This table gives calculated values of the work function, density of states near the Fermi level and surface energy for 17 films with (11-20) faces, with every calculation done in Quantum ESPRESSO at the PBEsol level.

| crystal | crystal structure | film | work function (eV) | DOS within 0.2 eV of the Fermi level (states/eV per atom) | surface energy (J/m²) |
|---|---|---|---|---|---|
| Y(11-20) | hcp | 9.0 Å | 3.04 | 1.966 | 1.1 |
| Ti2CO(11-20) | R-3m | 7.5 Å | 3.26 | 0.464 | 2.9 |
| BaTl2(11-20) | P6_3/mmc | 5.2 Å | 3.31 | 1.220 | 0.7 |
| TiWN(11-20) | P3m1 | 6.0 Å | 3.65 | 0.690 | 3.0 |
| HfNbCN(11-20) | P3m1 | 6.2 Å | 3.85 | 0.595 | 3.3 |
| ZrWC2(11-20) | P-6m2 | 7.7 Å | 3.90 | 0.656 | 3.6 |
| TiTaC2(11-20) | R-3m | 7.7 Å | 4.01 | 0.359 | 3.9 |
| VN(11-20) | WC type | 6.8 Å | 4.15 | 0.668 | 3.7 |
| MgReN2(11-20) | P6_3/mmc | 4.3 Å | 4.21 | 0.588 | 2.0 |
| WMoN(11-20) | R3m | 7.2 Å | 4.30 | 0.802 | 3.2 |
| CuAg(11-20) | P3m1 | 6.9 Å | 4.39 | 0.290 | 1.3 |
| Al4CuPt(11-20) | R-3m | 8.2 Å | 4.53 | 0.417 | 1.5 |
| TiAl2Ni3(11-20) | P-3m1 | 8.2 Å | 4.57 | 0.583 | 1.9 |
| IrMo(11-20) | WC type | 9.6 Å | 4.60 | 0.978 | 3.4 |
| NiSe(11-20) | R3m | 19.7 Å | 4.95 | 0.518 | 0.7 |
| AuPd(11-20) | R-3m | 8.5 Å | 5.17 | 1.030 | 1.7 |
| AuPt(11-20) | WC type | 4.2 Å | 5.27 | 1.225 | 1.8 |

The density of states near the Fermi level ranges from 0.290 states/eV per atom for CuAg(11-20), which has the lowest density of states near the Fermi level, up to 1.966 states/eV per atom for Y(11-20), which has the highest density of states near the Fermi level. Knowing the density of states near the Fermi level of a crystal in this table does not give a clear indication of its surface energy. In terms of density of states near the Fermi level, HfNbCN(11-20) and MgReN2(11-20) are almost the same (0.595 states/eV per atom against 0.588 states/eV per atom), whereas their surface energy is clearly different (3.3 J/m² against 2.0 J/m²).